**Calculated gap between filled and empty levels and maximum atomic spin moment of point defects in crystals that contain scandium**

Table contents: gap between filled and empty levels and maximum atomic spin moment of 8 point defects in crystals that contain scandium, from AM05 calculations performed with SIESTA 5.4.2. Crystal structures were relaxed beforehand with PBEsol.

```
crystal	crystal structure	defect	gap between filled and empty levels (eV)	max. spin moment of an atom (μB)
ScTaO4	P2/c	C-doped, cell of 24 atoms	0.55	1.358
ScAlO3	R32	Ti-doped, cell of 40 atoms	0.22	0.689
ScGaN2	P3m1	Ga vacancy, cell of 35 atoms	0.20	0.666
Sc2AlGaO6	R3	Pb-doped, cell of 40 atoms	0.11	0.245
ScZnInO4	R3m	Zn-on-In antisite, cell of 28 atoms	0.00	0.123
ScGa2InO6	P-3m1	Cd-doped, cell of 30 atoms	0.00	0.228
Cs2ScAgCl6	Fm-3m	Cs vacancy, cell of 29 atoms	0.00	0.124
ScZnAlO4	R3m	Cu-doped, −3% biaxial strain in the (0001) plane, cell of 28 atoms	0.00	0.553
```

Crystals with a larger gap between filled and empty levels tend to have a larger maximum atomic spin moment. Compared with Cu-doped ScZnAlO4, Pb-doped Sc2AlGaO6 has a larger gap between filled and empty levels (0.11 eV against 0.00 eV), while its maximum atomic spin moment is smaller (0.245 μB against 0.553 μB).